### Mean nearest-neighbour distance, minimum direct gap and effective electron mass of crystals that contain sodium

Calculated values of mean nearest-neighbour distance, minimum direct gap and effective electron mass are given below for 8 crystals that contain sodium. All were obtained with PBE+D3 using VASP.

```
crystal	structure	mean nearest-neighbour distance (Å)	minimum direct gap (eV)	electron mass (mₑ)
Na2Se	antifluorite	2.92	2.1	0.235
Na3P	P6_3/mmc	2.85	0.6	0.091
Na2S	antifluorite	2.79	2.6	0.291
Na3IO	Pm-3m	2.54	2.1	0.268
Na3BrO	Pm-3m	2.47	1.9	0.301
Na3ClO	Pm-3m	2.43	2.1	0.356
Na2O	antifluorite	2.39	2.0	0.326
Na2TlAgO2	I4mm	2.18	1.4	0.944
```

The mean nearest-neighbour distance is mostly smaller where the effective electron mass is larger. An exception is formed by Na2Se and Na3P: the effective electron mass of Na2Se (0.235 mₑ) is larger than that of Na3P (0.091 mₑ), yet its mean nearest-neighbour distance (2.92 Å) is larger than that of Na3P (2.85 Å). When one element is replaced by its heavier group homologues, as in Na3ClO 2.43 Å, Na3BrO 2.47 Å, Na3IO 2.54 Å, the mean nearest-neighbour distance is found to increase at each step. The largest mean nearest-neighbour distance in the table is found for Na2Se (2.92 Å), the smallest for Na2TlAgO2 (2.18 Å).